**Summary of gap between filled and empty levels and maximum atomic spin moment for point defects in crystals that contain lanthanum**

Listed are 10 point defects in crystals that contain lanthanum with their gap between filled and empty levels and maximum atomic spin moment, as calculated by LDA in CP2K. Structures relaxed previously with PBEsol were used for these calculations.

| crystal | crystal structure | defect | gap between filled and empty levels (eV) | max. spin moment of an atom (μB) |
|---|---|---|---|---|
| LaYAl2O6 | R32 | Cd-doped, cell of 40 atoms | 0.000 | 0.10 |
| LaFeBi2O6 | R3 | Mg-doped, cell of 40 atoms | 0.000 | 4.06 |
| LaAlO3 | R-3c | Pb-doped, cell of 40 atoms | 0.000 | 0.21 |
| La3YO6 | P3m1 | As-doped, cell of 30 atoms | 0.000 | 0.60 |
| La2AlFeO6 | R-3 | La vacancy, cell of 39 atoms | 0.081 | 4.04 |
| La2SO2 | P-3m1 | H interstitial, cell of 31 atoms | 0.166 | 0.40 |
| La2Ti2O7 | Cmc2_1 | In-doped, cell of 44 atoms | 0.284 | 0.48 |
| LaCO | C2/m | B-doped, cell of 24 atoms | 0.391 | 0.51 |
| La3FeO6 | Cmc2_1 | 4.17% N | 0.466 | 3.90 |
| LaCrO3 | R-3c | Ga-doped, cell of 40 atoms | 1.278 | 2.75 |

The maximum atomic spin moment and the gap between filled and empty levels do not appear to be related in any clear way here. Among the 3 crystals that contain aluminium, the gap between filled and empty levels averages 0.027 eV, against 0.369 eV among the others.